Band gaps computed for crystals that contain aluminium

For 11 crystals that contain aluminium I have put together the band gaps below. None of these numbers are measured. They come from PBE0@PBE calculations run in GPAW 26.7.0. The structures were not relaxed with the same method. That step had been done with r2SCAN+D3(BJ) beforehand. I should add that the mean atomic mass was not calculated in the runs. You get it from the formula alone.

| crystal | band gap (eV) | mean atomic mass (u) |
|---|---|---|
| AlSe (C2/m) | 2.61 | 52.98 |
| Al8Te2Se3S3 (Cm) | 2.47 | 50.26 |
| AlBN2 (Pmm2) | 4.38 | 16.45 |
| Al4Se3S (P3m1) | 2.56 | 47.11 |
| Al5Ga2InTe3Se5 (Pm) | 2.24 | 72.93 |
| AlIn3Se4 (P1) | 2.59 | 85.92 |
| AlCl3 (C2/m) | 7.40 | 33.33 |
| Al4Ga2In2Te3Se5 (Pm) | 2.18 | 78.42 |
| AlSe (P-6m2) | 2.55 | 52.98 |
| AlGa2In5Te3Se5 (Pm) | 1.66 | 94.89 |
| Al8Te3Se3S2 (Pm) | 2.24 | 56.23 |

As a rough guide, the crystals whose mean atomic mass is higher are mostly the ones whose band gap is smaller. Compare AlIn3Se4 with Al8Te2Se3S3: the mean atomic mass is 85.92 u for AlIn3Se4 and 50.26 u for Al8Te2Se3S3, so AlIn3Se4 has the higher mean atomic mass. Even so, its band gap of 2.59 eV is larger than the 2.47 eV of Al8Te2Se3S3.

Another pair that does not fit is AlSe (C2/m) and Al4Se3S. Although AlSe (C2/m) has the higher mean atomic mass, at 52.98 u versus 47.11 u, its band gap is larger: 2.61 eV against 2.56 eV for Al4Se3S. Averaged over the 5 crystals that contain tellurium, the band gap is 2.16 eV. For the remaining crystals the mean is 3.68 eV. Of the crystals in the table, AlCl3 has the largest band gap (7.40 eV) and AlGa2In5Te3Se5 the smallest band gap (1.66 eV).